### Results for tantalum vacancies: outward shift of the neighbours, maximum shift of a host atom and defect formation energy

Below are outward shift of the neighbours, maximum shift of a host atom and defect formation energy for 11 tantalum vacancies. These are calculated values, obtained with PBE in VASP.

| crystal | crystal structure | defect | mean outward shift of neighbours (Å) | max. shift of a host atom (Å) | defect formation energy (eV) |
|---|---|---|---|---|---|
| LiTaO3 | R-3 | Ta vacancy, cell of 39 atoms | 0.31 | 0.7 | 16.85 |
| TaC | P3m1 | Ta vacancy (site 1 of 5), cell of 29 atoms | 0.21 | 0.3 | 3.77 |
| YTaO4 | P2/c | Ta vacancy, cell of 23 atoms | 0.19 | 0.3 | 17.03 |
| TaFeO4 | P2_1/c | Ta vacancy, cell of 35 atoms | 0.19 | 0.4 | 10.86 |
| TaCoSb | half-Heusler | Ta vacancy, cell of 23 atoms | 0.14 | 0.1 | −2.86 |
| ZrTaC2 | R-3m | Ta vacancy, cell of 27 atoms | 0.11 | 0.1 | 6.32 |
| TaMoN2 | P3m1 | Ta vacancy (site 1 of 2), cell of 31 atoms | 0.06 | 0.2 | 3.15 |
| Ta2N | P-31m | Ta vacancy, cell of 26 atoms | 0.04 | 0.1 | 1.08 |
| Ta3Al5 | P4/mmm | Ta vacancy (site 1 of 3), cell of 31 atoms | −0.02 | 0.1 | 1.39 |
| TaSi2 | P6_222 | Ta vacancy, cell of 26 atoms | −0.08 | 0.2 | 1.96 |
| Ti2TaNbSi4 | Pmmm | Ta vacancy, cell of 31 atoms | −0.12 | 0.3 | 1.46 |

The defect formation energy ranges from −2.86 eV for the Ta vacancy in TaCoSb to 17.03 eV for the Ta vacancy in YTaO4. A higher defect formation energy tends to go with a larger maximum shift of a host atom. This is a tendency, not a strict rule. The Ta vacancy in ZrTaC2 and the Ta vacancy in Ti2TaNbSi4 go against this tendency. The Ta vacancy in ZrTaC2 has the higher defect formation energy of the two (6.32 eV against 1.46 eV). Yet its maximum shift of a host atom is smaller: 0.1 Å against 0.3 Å. Compare the Ta vacancy in LiTaO3 (defect formation energy 16.85 eV, maximum shift of a host atom 0.7 Å) with the Ta vacancy in YTaO4 (defect formation energy 17.03 eV, maximum shift of a host atom 0.3 Å). The defect formation energies are close, the maximum shifts of a host atom clearly differ. All defects are neutral, and their energies refer to atoms exchanged with the pure elements.